Fermi velocity and density of states near the Fermi level of crystals that contain platinum

The table lists Fermi velocity and density of states near the Fermi level for 13 crystals that contain platinum, calculated with SCAN in VASP. Structures used in these calculations had been relaxed with PBE. The mean atomic mass is not a calculated result. It follows directly from the chemical formula.

```
crystal      structure  mean Fermi velocity (×10⁵ m/s)  mean atomic mass (u)  DOS within 0.2 eV of the Fermi level (states/eV per atom)
NiPtSi    half-Heusler                             6.7                 93.95                                                       0.61
CuPt              R-3m                             6.4                129.31                                                       0.52
MnFePt2         P4/mmm                             5.3                125.24                                                       0.57
PtRu2             Immm                             5.2                132.41                                                       0.76
CoCuPt2           Pmmm                             4.9                128.16                                                       0.57
AlCoAgPt          P4mm                             3.9                 97.22                                                       0.52
Ni3Pt            P-6m2                             3.8                 92.79                                                       0.76
Co2NiPt         P4/mmm                             3.7                 92.91                                                       0.70
NiPtRu2           P3m1                             3.4                113.98                                                       1.21
Ni3Pt             Cmmm                             3.2                 92.79                                                       0.87
Fe3Pt       Cu3Au type                             3.1                 90.65                                                       0.96
CuPt3             Pmmm                             2.9                162.20                                                       1.27
Ni3Pt       Cu3Au type                             2.9                 92.79                                                       1.20
```

- Splitting the table into the 3 crystals that contain cobalt and the remainder gives mean densities of states near the Fermi level of 0.60 states/eV per atom and 0.87 states/eV per atom, respectively.
- A higher density of states near the Fermi level is mostly accompanied by a lower Fermi velocity.
- Compare NiPtSi (density of states near the Fermi level 0.61 states/eV per atom, Fermi velocity 6.7 ×10⁵ m/s) with AlCoAgPt (density of states near the Fermi level 0.52 states/eV per atom, Fermi velocity 3.9 ×10⁵ m/s). Here the crystal with the higher density of states near the Fermi level has the higher Fermi velocity.